Computed values of the band gaps are given for 6 crystals that contain oxygen. We used PBE0 within the unnamed code. The mean atomic mass is not a computed result. It follows directly from the chemical formula.

| crystal | structure | mean atomic mass (u) | band gap (eV) |
|---|---|---|---|
| SiO2 | P3_121 | 20.03 | 8.6 |
| Al2O3 | R3m | 20.39 | 6.8 |
| Na2O | antifluorite | 20.66 | 4.2 |
| BaSnO3 | cubic perovskite | 60.81 | 3.4 |
| Li2O | antifluorite | 9.96 | 7.4 |
| CuO | Cc | 39.77 | 0.0 |

- In most cases, the crystals with a higher mean atomic mass have a smaller band gap.
- SiO2 and Li2O run against this trend. SiO2 has the higher mean atomic mass (20.03 u against 9.96 u). Yet its band gap is larger (8.6 eV against 7.4 eV).
- Among these crystals, the band gap is largest for SiO2 (8.6 eV). It is smallest for CuO (0.0 eV).